We calculate the surface energy, ionisation energy, mean nearest-neighbour distance and band gap of 10 films with (110) faces with PBEsol, using VASP, and collect the results below.

| crystal | crystal structure | film | surface energy (J/m²) | ionisation energy (eV) | mean nearest-neighbour distance (Å) | band gap (eV) |
|---|---|---|---|---|---|---|
| GaN(110) | zinc blende | 4.8 Å | 2.0 | 5.6 | 1.87 | 1.3 |
| InN(110) | zinc blende | 5.3 Å | 1.5 | 5.2 | 2.09 | 0.6 |
| SnO2(110) | I4_1/amd | 5.7 Å | 1.3 | 7.2 | 1.98 | 2.0 |
| MgSiAs2(110) | I-42d | 6.3 Å | 0.7 | 5.1 | 2.39 | 0.4 |
| Mg2ZnCdO4(110) | P4mm | 6.6 Å | 0.7 | 4.9 | 2.10 | 1.3 |
| Li2S(110) | antifluorite | 10.1 Å | 0.6 | 5.4 | 2.40 | 3.4 |
| LiInSn(110) | half-Heusler | 4.7 Å | 0.5 | 3.7 | 2.88 | 0.3 |
| RbInS2(110) | I-42d | 10.4 Å | 0.4 | 5.1 | 2.62 | 2.1 |
| PbTe(110) | rock salt | 13.7 Å | 0.4 | 4.7 | 3.07 | 0.7 |
| AgI(110) | rock salt | 8.5 Å | 0.3 | 5.2 | 2.84 | 1.0 |

The mean nearest-neighbour distance and the ionisation energy mostly move in opposite directions across the table. AgI(110) and Mg2ZnCdO4(110) go the other way. AgI(110) has the larger mean nearest-neighbour distance, 2.84 Å against 2.10 Å, and still its ionisation energy is higher, 5.2 eV against 4.9 eV. LiInSn(110) and AgI(110) agree closely in mean nearest-neighbour distance at 2.88 Å and 2.84 Å, but their ionisation energies of 3.7 eV and 5.2 eV are clearly apart.